Crystals that contain vanadium, calculated formation energy and minimum direct gap

This table covers 8 crystals that contain vanadium. Listed are formation energy and minimum direct gap, calculated at the PBEsol level with Quantum ESPRESSO 7.5.

```
crystal   structure  formation energy (eV/atom)  minimum direct gap (eV)
V3Al3N8          R3                      -0.905                     0.35
YVS4       I4_1/amd                      -1.252                     0.67
VCuO3           R-3                      -1.791                     0.69
VCoNiSi3        R3m                      -0.494                     0.87
Ca3VN3         Cmcm                      -1.181                     1.01
BiVO4        I4_1/a                      -2.022                     2.22
NaLiV2O6       C2/c                      -2.379                     3.19
Li3VO4       Pmn2_1                      -2.423                     4.10
```

At the top of the formation energy range is VCoNiSi3 with -0.494 eV/atom. At the bottom is Li3VO4 with -2.423 eV/atom. The table shows a tendency for minimum direct gap to be smaller where formation energy is higher. The tendency does not hold for VCoNiSi3 and YVS4. With formation energy values of -0.494 eV/atom and -1.252 eV/atom, the minimum direct gap of VCoNiSi3 is larger: 0.87 eV against 0.67 eV.